Calculated Debye temperature, longitudinal speed of sound and maximum atomic spin moment of crystals of space group C2/m that contain oxygen

This table gives the Debye temperature, longitudinal speed of sound and maximum atomic spin moment of 9 crystals of space group C2/m that contain oxygen as calculated with PBEsol in the unnamed code.

| crystal | elastic Debye temperature (K) | longitudinal speed of sound (km/s) | max. spin moment of an atom (μB) |
|---|---|---|---|
| MnH4Cl2O2 | 236.67 | 3.513 | 4.04 |
| Nb2Mn2O7 | 266.50 | 5.321 | 3.92 |
| Sr4MnCuO6 | 407.64 | 5.415 | 2.80 |
| Sr4MnPdO6 | 443.09 | 5.717 | 2.84 |
| GdGa3O6 | 445.32 | 5.830 | 6.85 |
| Ca2TiMn2O8 | 574.73 | 7.479 | 2.34 |
| MgVO2 | 749.60 | 8.046 | 1.95 |
| Mg2VO3 | 810.69 | 8.603 | 2.00 |
| Mg4NiO5 | 825.68 | 8.745 | 1.55 |

As a rule, where the longitudinal speed of sound is higher, the maximum atomic spin moment is smaller. The longitudinal speed of sound of GdGa3O6 is higher than that of Nb2Mn2O7, 5.830 km/s compared with 5.321 km/s, and still its maximum atomic spin moment is larger: 6.85 μB for GdGa3O6, 3.92 μB for Nb2Mn2O7.